The following table contains the maximum gap near the Fermi level and outward shift of the neighbours of 6 point defects in crystals that contain hafnium. None of the values are measured. They were obtained from calculations with PBE in Quantum ESPRESSO 7.5.

| crystal | crystal structure | defect | max. gap near the Fermi level (eV) | mean outward shift of neighbours (Å) |
|---|---|---|---|---|
| HfO2 | P2_1/c | O vacancy (3-fold site), cell of 23 atoms | 2.7 | -0.018 |
| Zr2HfGeS8 | P-42m | Zr vacancy, cell of 23 atoms | 1.0 | 0.080 |
| Hf5SiN8 | F-43m | Si-on-N antisite (next to 4 Hf), cell of 28 atoms | 0.3 | 0.400 |
| ZrHf2TiO8 | P-42m | Ti-on-Hf antisite, cell of 24 atoms | 2.7 | -0.008 |
| Zr3HfO8 | P1 | Hf-on-Zr antisite (site 3 of 3), cell of 36 atoms | 3.7 | -0.009 |
| ZrHf2S6 | – | S vacancy (next to 3 Hf), sheet, cell of 26 atoms | 1.5 | 0.339 |

Crystals with a larger outward shift of the neighbours tend to have a smaller maximum gap near the Fermi level, although the relation is not strict. The comparison of the Hf-on-Zr antisite in Zr3HfO8 with the O vacancy in HfO2 runs against this pattern. Although the Hf-on-Zr antisite in Zr3HfO8 has a larger outward shift of the neighbours (-0.009 Å versus -0.018 Å), its maximum gap near the Fermi level of 3.7 eV is larger than that of the O vacancy in HfO2 (2.7 eV). Of all the entries, the O vacancy in HfO2 shows the smallest outward shift of the neighbours and the Si-on-N antisite in Hf5SiN8 the largest, with values of -0.018 Å and 0.400 Å respectively.